Minimum direct gaps for crystals of space group P-4m2

For 8 crystals of space group P-4m2, the table lists minimum direct gaps as calculated at the LDA level in Quantum ESPRESSO 7.5. The geometries come from a prior relaxation with PBE. Unlike the other columns, the mean atomic mass is fixed by the formula.

| crystal | minimum direct gap (eV) | mean atomic mass (u) |
|---|---|---|
| ZrGeO4 | 0.9 | 37.98 |
| Zr2HfSiO8 | 1.6 | 43.08 |
| ZrHf2SiO8 | 1.7 | 50.36 |
| ZrHf2TiO8 | 2.2 | 52.01 |
| ZrHf2GeO8 | 1.0 | 54.07 |
| ZrHfO4 | 4.2 | 55.62 |
| ZrHf3O8 | 4.3 | 62.89 |
| Ba2Hf2N3F3 | 2.1 | 73.07 |

I find the largest value of minimum direct gap for ZrHf3O8, 4.3 eV, and the smallest for ZrGeO4, 0.9 eV. On the whole, the minimum direct gap rises with the mean atomic mass, though not for every pair. ZrHf2GeO8 and ZrHf2SiO8 go against this: ZrHf2GeO8 has the higher mean atomic mass of the two (54.07 u against 50.36 u), yet its minimum direct gap is smaller (1.0 eV against 1.7 eV). Calculations of this kind do not show whether all of these crystals can be made, and some of them exist only on paper.